## Computed bulk modulus, elastic constant C13 and formation energy of selected crystals that contain cadmium

This table holds calculated bulk modulus, elastic constant C13 and formation energy for 8 crystals that contain cadmium. The calculations used r2SCAN as implemented in the unnamed code.

```
crystal     structure  bulk modulus (GPa)  C13 (GPa)  formation energy (eV/atom)
Cd3Br4F2       I4/mmm                31.3      12.10                     -1.4519
Li2CdSiTe4        I-4                27.6      24.10                     -0.6387
GaInCdSe4         I-4                34.3      26.63                     -0.7445
CdHg2Te2Se       P3m1                43.0      29.17                     -0.3534
CdHgTeSe         P3m1                44.2      30.13                     -0.4066
MgCdHgSe3        P3m1                50.2      34.76                     -0.8201
BeCd5Se3S3       P3m1                58.1      42.51                     -0.7795
CdS          wurtzite                60.4      44.65                     -0.8277
```

Cd3Br4F2 sits at the bottom in formation energy with -1.4519 eV/atom. CdHg2Te2Se sits at the top with -0.3534 eV/atom. In this set, the formation energy is no guide to the bulk modulus.

Not all crystals here are known to be makeable. Some exist only as calculated structures.